## Calculated band gap and ionisation energy of films that contain oxygen

The calculations used LDA as implemented in CP2K. They were carried out for 12 films that contain oxygen. The table gives the resulting band gap and ionisation energy. Before these calculations, all structures were relaxed with r2SCAN.

```
crystal,crystal structure,film,band gap (eV),ionisation energy (eV)
In2O3(010),Pbcn,8.3 Å,0.332,6.72
Ti2N2O(010),Cc,5.1 Å,1.611,6.28
MgZnO2(010),Cm,4.9 Å,1.998,5.85
TiGeO4(100),P-42_1m,6.8 Å,2.168,8.21
La2SO2(11-20),P-3m1,8.0 Å,2.329,4.33
TiO2(001),C2/m,18.8 Å,2.418,7.25
MgO(10-10),wurtzite,11.4 Å,2.620,5.52
ScOF(010),P2_1/c,5.1 Å,2.814,4.17
CdHClO(11-20),P6_3mc,7.3 Å,2.830,7.38
LaVO4(110),I4_1/amd,5.3 Å,3.211,7.34
MgTiO3(0001),R-3,4.6 Å,3.359,5.16
CaMoO4(001),I4_1/a,5.7 Å,3.540,7.66
```

No crystal in the table exceeds the band gap of CaMoO4(001), which is 3.540 eV. None falls below that of In2O3(010), which is 0.332 eV. A crystal's ionisation energy gives no clear hint of its band gap in this set.